# Computed distance to the site's neighbours, maximum gap near the Fermi level and change in volume per atom for point defects in crystals that contain hafnium

This table holds distance to the site's neighbours, maximum gap near the Fermi level and change in volume per atom for 10 point defects in crystals that contain hafnium, all calculated in VASP at the PBEsol level.

| crystal | crystal structure | defect | mean distance to neighbours (Å) | max. gap near the Fermi level (eV) | change in volume (%) |
|---|---|---|---|---|---|
| Ba4Zr2HfTiO12 | I4mm | 4.17% N | 2.078 | 2.1 | 0.453 |
| SrHfO3 | I4/mcm | Y-doped, cell of 30 atoms | 2.603 | 4.3 | −1.078 |
| ZrHfO4 | Pc | Cu-doped, cell of 24 atoms | 2.134 | 3.3 | −1.141 |
| Zr3HfO8 | P-4m2 | 6.25% N | 2.105 | 2.9 | 0.346 |
| HfFe2MoSb2 | R3m | Zr-doped, cell of 24 atoms | 2.828 | 0.4 | 0.239 |
| HfTiAl4O10 | Amm2 | 5% N | 2.086 | 2.8 | 0.261 |
| HfTiSn2S8 | C2/m | 6.25% N | 2.091 | 0.3 | −3.008 |
| BaHf2SnO6 | Pmm2 | 16.7% F | 2.150 | 1.8 | 0.848 |
| HfTiO4 | I-4m2 | Ga-doped, −1.6% biaxial strain in the (001) plane, cell of 30 atoms | 1.978 | 2.8 | 0.080 |
| HfSnO4 | Cmmm | 6.25% F, +3% biaxial strain in the (001) plane | 2.241 | 2.0 | 1.329 |

In this set, maximum gap near the Fermi level does not follow change in volume per atom in any clear way.